### Point defects in crystals that contain zirconium: distance to the site's neighbours and substitution energy

For 9 point defects in crystals that contain zirconium, we calculated the distance to the site's neighbours and substitution energy with PBE, using VASP 6.6.1. The results are collected in the table that follows.

```
crystal     crystal structure                      defect  mean distance to neighbours (Å)  substitution energy (eV)
Zr3GeO8                 I-42m  Nb-doped, cell of 24 atoms                             1.98                     3.247
ZrHfTi2O8                Imm2  Sb-doped, cell of 36 atoms                             2.09                     5.689
Zr3HfO8                  Amm2  Sc-doped, cell of 24 atoms                             2.11                     2.633
Zr2TiN3                  P2/m  Hf-doped, cell of 24 atoms                             2.26                    -0.007
Zr3VN4                  Pm-3m  Mo-doped, cell of 32 atoms                             2.32                     1.475
ZrHfTi2Si8                 Cm   W-doped, cell of 24 atoms                             2.69                     2.044
Zr2Ge2PCl                P4mm  As-doped, cell of 24 atoms                             2.76                    -0.002
ZrRuP                   P-62m  Cu-doped, cell of 27 atoms                             2.78                     0.839
ZrCd2             cubic Laves  Ag-doped, cell of 24 atoms                             2.79                     0.135
```

No crystal here exceeds Ag-doped ZrCd2 in distance to the site's neighbours, which reaches 2.79 Å, and none falls below Nb-doped Zr3GeO8, at 1.98 Å. Crystals with a larger distance to the site's neighbours tend to have a lower substitution energy. The tendency does not hold everywhere. Compared with Hf-doped Zr2TiN3, Cu-doped ZrRuP has a larger distance to the site's neighbours (2.78 Å against 2.26 Å) but a higher substitution energy (0.839 eV against -0.007 eV). On average, the distance to the site's neighbours is 2.06 Å for the 3 crystals that contain oxygen and 2.60 Å for the remaining ones. Sb-doped ZrHfTi2O8 and Sc-doped Zr3HfO8 are a near match in distance to the site's neighbours (2.09 Å and 2.11 Å) but not in substitution energy, which is 5.689 eV for Sb-doped ZrHfTi2O8 and 2.633 eV for Sc-doped Zr3HfO8. Each defect here is neutral, and its energy is defined with respect to the pure elements, with which atoms are exchanged.